The table lists the band gap and volume per atom of 11 crystals that contain strontium, calculated with LDA in SIESTA.

| crystal | structure | band gap (eV) | volume per atom (Å³) |
|---|---|---|---|
| SrSe | rock salt | 2.16 | 28.85 |
| Sr2HfRuO6 | P4/mcc | 0.00 | 12.34 |
| SrAu2Si2 | I4/mmm | 0.00 | 19.06 |
| Sr2TaAlO6 | Fm-3m | 3.57 | 11.44 |
| SrMoO4 | I4_1/a | 3.50 | 13.87 |
| BaSrPb2S6 | I-42m | 0.00 | 27.31 |
| Sr2AsF | P4/mmm | 0.00 | 24.69 |
| SrTiO3 | P4/mbm | 1.81 | 11.52 |
| Sr2ZrHfO6 | P4/mcc | 3.85 | 13.21 |
| SrHfCu10 | P6/mmm | 0.00 | 13.51 |
| SrHfTi2O6 | P4/mmm | 0.00 | 11.06 |

SrHfTi2O6 shows the smallest volume per atom, 11.06 Å³, and SrSe the largest, 28.85 Å³. Knowing the band gap tells us little about the volume per atom here. Averaged over the 6 crystals that contain oxygen, the volume per atom is 12.24 Å³. The remaining crystals average 22.68 Å³.